### Effective electron mass, formation energy, band gap and effective hole mass of crystals of space group P3m1

Calculated values (r2SCAN, the unnamed code) of the effective electron mass, formation energy, band gap and effective hole mass for 6 crystals of space group P3m1 follow.

```
crystal    electron mass (mₑ)  formation energy (eV/atom)  band gap (eV)  hole mass (mₑ)
ZrSi5C6                 0.829                      -0.228          1.155           0.838
Al6SbAs4P               0.394                      -0.553          0.910           0.298
AlB2SbP2                0.358                      -0.069          0.586           0.277
HfSi4C5                 0.497                      -0.232          1.355           0.444
YInAsN                  0.185                      -0.925          1.274           0.235
HfCdN2                  0.228                      -0.966          1.448           0.391
```

The tendency is clear but not strict: a larger band gap usually means a lower formation energy. ZrSi5C6 goes against this: its band gap is larger than that of Al6SbAs4P (1.155 eV against 0.910 eV), yet its formation energy is higher (-0.228 eV/atom against -0.553 eV/atom). Of all entries, HfCdN2 has the largest band gap, at 1.448 eV, and AlB2SbP2 the smallest, at 0.586 eV.